The table below lists the transverse speed of sound, mean nearest-neighbour distance and longitudinal speed of sound of 6 crystals of space group P-6m2, as calculated with r2SCAN in GPAW 26.7.0. While the other values are calculated, the mean atomic mass is simply obtained from the chemical formula.

\begin{tabular}{lrrrr}
\hline
crystal & transverse speed of sound (km/s) & mean nearest-neighbour distance (Å) & mean atomic mass (u) & longitudinal speed of sound (km/s) \\
\hline
SiSn & 3.046 & 2.486 & 73 & 5.142 \\
MgZnSe2 & 2.108 & 2.508 & 62 & 4.333 \\
Y4As2S3 & 2.754 & 2.746 & 67 & 5.107 \\
SiGe & 3.931 & 2.385 & 50 & 6.506 \\
Y4As2Se3 & 2.247 & 2.831 & 82 & 4.351 \\
Al2AsP & 3.168 & 2.563 & 40 & 6.305 \\
\hline
\end{tabular}

Sorting the crystals by transverse speed of sound gives exactly the same order as sorting them by longitudinal speed of sound, with no exception. Among all entries, SiGe shows the highest longitudinal speed of sound and MgZnSe2 the lowest longitudinal speed of sound, with values of 6.506 km/s and 4.333 km/s respectively.